# Substitution energy, distance to the site's neighbours and change in volume per atom of bismuth-doped crystals

The 13 bismuth-doped crystals in this table are compared by substitution energy, distance to the site's neighbours and change in volume per atom. The calculations used PET-MAD-S 1.6 and were run in UPET.

| crystal | crystal structure | defect | substitution energy (eV) | mean distance to neighbours (Å) | change in volume (%) |
|---|---|---|---|---|---|
| BaZnPdSb2 | P4/nmm | Bi-doped, cell of 30 atoms | 0.3 | 2.81 | 0.7 |
| SiGe3 | R3m | Bi-doped, cell of 28 atoms | 1.3 | 2.69 | 2.9 |
| NbSiC2 | R3m | Bi-doped, cell of 28 atoms | 3.6 | 2.31 | 4.8 |
| Zr2Ti3N5 | R-3m | Bi-doped, cell of 40 atoms | 7.7 | 2.38 | 1.9 |
| OsO2 | P4_2/mnm | Bi-doped, cell of 24 atoms | 0.7 | 2.22 | 5.4 |
| Ti2AlN | P6_3/mmc | Bi-doped, cell of 32 atoms | 5.3 | 2.73 | 4.0 |
| SnTe | rock salt | Bi-doped, cell of 32 atoms | 0.9 | 3.16 | −0.4 |
| La4Sb3 | I-43d | Bi-doped, cell of 28 atoms | 0.4 | 3.39 | 0.4 |
| Ag2HgSnTe2Se2 | Fmm2 | Bi-doped, cell of 32 atoms | 0.3 | 2.95 | 1.2 |
| Pb3TeSeS | P3m1 | Bi-doped, cell of 24 atoms | 1.5 | 3.19 | 0.1 |
| HfTiNi2Sn2 | Pmn2_1 | Bi-doped, cell of 24 atoms | 0.8 | 2.89 | 0.7 |
| TaNb2CN2 | P3m1 | Bi-doped, cell of 24 atoms | 6.9 | 2.42 | 3.5 |
| SiGe4Sn3 | Cm | Bi-doped, cell of 32 atoms | 0.6 | 2.78 | 1.2 |

Of the crystals listed, Bi-doped OsO2 has the largest change in volume per atom, 5.4 %, and Bi-doped SnTe has the smallest, −0.4 %. Crystals with a larger distance to the site's neighbours tend to have a smaller change in volume per atom. Bi-doped Ti2AlN and Bi-doped Zr2Ti3N5 run against this tendency. Although the distance to the site's neighbours of Bi-doped Ti2AlN is larger, 2.73 Å as against 2.38 Å, its change in volume per atom (4.0 %) is larger than that of Bi-doped Zr2Ti3N5 (1.9 %). The mean change in volume per atom is 0.3 % for the 3 crystals that contain tellurium and 2.5 % for all others. The defects are neutral, and their energies refer to atoms exchanged with the pure elements.